Calculated ionisation energy and band gap of sheets that contain lead

We calculated the ionisation energy and band gap of 6 sheets that contain lead with LDA as implemented in GPAW, and the table that follows reports the values obtained. All calculations start from crystal structures that had been relaxed beforehand with r2SCAN+D3(BJ).

| crystal | form | ionisation energy (eV) | band gap (eV) |
|---|---|---|---|
| PbO | 3 layers | 5.049 | 2.2 |
| HgPbTe2 | single layer | 5.461 | 0.5 |
| SnPbI6 | 2 layers | 6.330 | 0.7 |
| PbI2 | single layer | 6.571 | 2.4 |
| ZrPbBr6 | 3 layers | 7.106 | 2.6 |
| PbF4 | 2 layers | 10.902 | 2.5 |

Within the table, PbF4 has the highest ionisation energy, at 10.902 eV, while PbO has the lowest, at 5.049 eV. Crystals with a higher ionisation energy tend to have a larger band gap as well, although the trend is not strict. One pair that departs from this trend is HgPbTe2 and PbO. Although the ionisation energy of HgPbTe2 is higher (5.461 eV compared with 5.049 eV), its band gap of 0.5 eV is smaller than the 2.2 eV found for PbO.